For 8 crystals that contain aluminium, the effective electron mass and elastic constant C33 were calculated with vdW-DF-cx, using SIESTA 5.4.2. The results are given in the following table.

\begin{tabular}{lrrr}
\hline
crystal & structure & electron mass (mₑ) & C33 (GPa) \\
\hline
Sc2AlInN4 & P4/mmm & 0.29 & 326 \\
Sc2AlN3 & I-4m2 & 0.64 & 204 \\
Al2SbAs & P-4m2 & 0.13 & 89 \\
Al3SbAs2 & P3m1 & 0.10 & 124 \\
AlInPCl & R3m & 0.37 & 34 \\
AlCdSbSe & R3m & 0.08 & 95 \\
AlN & wurtzite & 0.36 & 359 \\
KNaAl2Te4 & I422 & 0.30 & 72 \\
\hline
\end{tabular}

Of the crystals in the table, AlN had the highest elastic constant C33, at 359 GPa, and AlInPCl the lowest, at 34 GPa. For these crystals, the elastic constant C33 was not a useful guide to the effective electron mass, as the two showed no clear relation.